Results: elastic constant C13, volume per atom and transverse speed of sound of crystals that contain scandium

For 6 crystals that contain scandium, the elastic constant C13, volume per atom and transverse speed of sound were computed with LDA using VASP 6.6.1, and the results are collected in the following table.

| crystal | structure | C13 (GPa) | volume per atom (Å³) | transverse speed of sound (km/s) |
|---|---|---|---|---|
| ScAlO3 | R3c | 110.7 | 9.499 | 5.1 |
| ScAlN2 | P4/mmm | 138.7 | 9.728 | 6.6 |
| ScTiN2 | P4/mmm | 122.3 | 9.919 | 6.3 |
| LaScAlBiO6 | R3 | 85.1 | 11.732 | 3.4 |
| ScAlBi2O6 | R3 | 71.2 | 11.895 | 2.9 |
| YScN2 | P4/mmm | 94.4 | 12.558 | 5.3 |

The volumes per atom range from 9.499 Å³ for ScAlO3 to 12.558 Å³ for YScN2. An inverse relation between elastic constant C13 and volume per atom is observed: a higher elastic constant C13 mostly goes with a smaller volume per atom. A counterexample is ScAlN2, whose elastic constant C13 (138.7 GPa) is higher than that of ScAlO3 (110.7 GPa) but whose volume per atom (9.728 Å³) is larger than the value for ScAlO3 (9.499 Å³).

With LDA, slightly smaller volumes than measured are typically obtained, which leads to slightly high densities.